Using UPET with PET-OMat-S, we computed the lattice parameter a, longitudinal speed of sound and elastic constant C11 of 16 crystals of the Cu3Au type. The table gives the values.

```
crystal	a (Å)	longitudinal speed of sound (km/s)	C11 (GPa)
VAu3	4.124	3.00	130
Au3Pd	4.098	3.21	160
FePd3	3.888	4.68	197
Cu3Pt	3.717	4.54	220
FeCo3	3.537	5.71	235
Ni3Au	3.689	4.74	241
MnPt3	3.923	4.04	255
Rh3Ge	3.842	5.29	271
TiNi3	3.600	6.31	278
ScIr3	3.946	4.63	310
PdRh3	3.856	5.46	316
Ni3Si	3.500	6.77	319
AgRu3	3.882	5.59	327
ZrIr3	3.977	5.15	401
NbIr3	3.929	5.45	475
TaIr3	3.924	5.25	502
```

There was a general trend in the table for the lattice parameter a to be smaller when the longitudinal speed of sound was higher. Comparing NbIr3 with Cu3Pt gave an exception. NbIr3 had a higher longitudinal speed of sound, 5.45 km/s against 4.54 km/s, and still a lattice parameter a that was larger, 3.929 Å against 3.717 Å.